Degrees of spin polarisation near the Fermi level across crystals that contain oxygen

I ran 13 crystals that contain oxygen through VASP at the r2SCAN level. The table gives their degrees of spin polarisation near the Fermi level. The structures were relaxed first, with PBEsol. These calculations used them as they were. The mean atomic mass only depends on the formula. It isn't one of the calculated values.

```
crystal	structure	degree of spin polarisation (%)	mean atomic mass (u)
CeMnSbO	P4/nmm	8	83.20
BaRu2PbO6	P4/mmm	48	64.27
BiFeO3	R3c	28	62.56
Ti2Se2O	P-6m2	79	53.94
BaSrRu2O6	P4/mmm	60	52.31
La2AlRuO6	P4/mmm	87	50.19
CoNiPd2O4	P2/m	76	49.31
Sr2NbRuO6	P4/mmm	89	46.52
TiFe2BiO6	R3	100	46.45
Sr2ZrRuO6	P4/mmm	90	46.35
MoO2	P4_2/mnm	100	42.65
V2InAgO6	P4/mmm	46	42.06
FeO	rock salt	100	35.92
```

If you sort by degree of spin polarisation near the Fermi level, the mean atomic mass mostly drops as you go. A higher degree of spin polarisation near the Fermi level tends to mean a lower mean atomic mass. Compare La2AlRuO6 with V2InAgO6. La2AlRuO6 has a higher degree of spin polarisation near the Fermi level (87 % against 46 %). Its mean atomic mass, though, is higher: 50.19 u against 42.06 u.